None of the values below were measured. The density of states near the Fermi level, mean nearest-neighbour distance and work function of these 16 films with (110) faces were calculated with PBEsol in VASP 6.6.1.

```
crystal              crystal structure                     film  DOS within 0.2 eV of the Fermi level (states/eV per atom)  mean nearest-neighbour distance (Å)  work function (eV)
PdRh(110)                       P4/mmm                   11.5 Å                                                        1.9                                 2.66                5.20
Ti4CuAg(110)                    P4/mmm                    8.2 Å                                                        1.4                                 2.65                3.97
TiAg(110)                       P4/nmm                    4.1 Å                                                        1.3                                 2.72                4.01
ScAg(110)                    CsCl type                    7.2 Å                                                        1.2                                 2.86                3.59
LaScAg2(110)                         –  10 Å, La at the surface                                                        1.2                                 2.91                2.61
FeW3(110)                        Fm-3m                    8.7 Å                                                        1.0                                 2.59                4.89
TiAl2Co2(110)                     I4mm                    4.0 Å                                                        1.0                                 2.37                4.49
Sc3Ta3Zn2AlGa3(110)                  –   7 Å, Zn at the surface                                                        1.0                                 2.71                4.05
AlNi2Pt(110)                         –   8 Å, Al at the surface                                                        0.8                                 2.49                4.63
MoAs(110)                       I4_1md                    4.7 Å                                                        0.8                                 2.50                4.84
AlCo(110)                    CsCl type                    8.0 Å                                                        0.7                                 2.41                4.95
Ni2AuSn(110)                   Heusler                    6.5 Å                                                        0.6                                 2.59                4.90
CaLaMg2Ag4(110)                      –  10 Å, Ca at the surface                                                        0.6                                 2.87                2.88
Au2PdSn3(110)                        –  15 Å, Pd at the surface                                                        0.5                                 2.83                4.27
AuSn(110)                    CsCl type                   14.8 Å                                                        0.4                                 2.95                4.39
AlCu(110)                       P4/mmm                   10.0 Å                                                        0.3                                 2.56                4.56
```

Looking at work function alone, PdRh(110) leads with 5.20 eV, and LaScAg2(110) trails with 2.61 eV. Where the mean nearest-neighbour distance is larger, the work function is mostly smaller. Not every pair fits. With a mean nearest-neighbour distance of 2.66 Å, PdRh(110) is ahead of TiAl2Co2(110) at 2.37 Å, but its work function of 5.20 eV is larger than the 4.49 eV of TiAl2Co2(110). Also at odds with the tendency are AuSn(110) and Ti4CuAg(110). Of the two, AuSn(110) has the larger mean nearest-neighbour distance, at 2.95 Å against 2.65 Å for Ti4CuAg(110), and yet its work function of 4.39 eV is larger than the 3.97 eV of Ti4CuAg(110). The 5 crystals that contain silver have a mean work function of 3.41 eV, the others one of 4.65 eV. PdRh(110) and Ti4CuAg(110) have nearly the same mean nearest-neighbour distance, 2.66 Å and 2.65 Å, but clearly different work functions: 5.20 eV and 3.97 eV.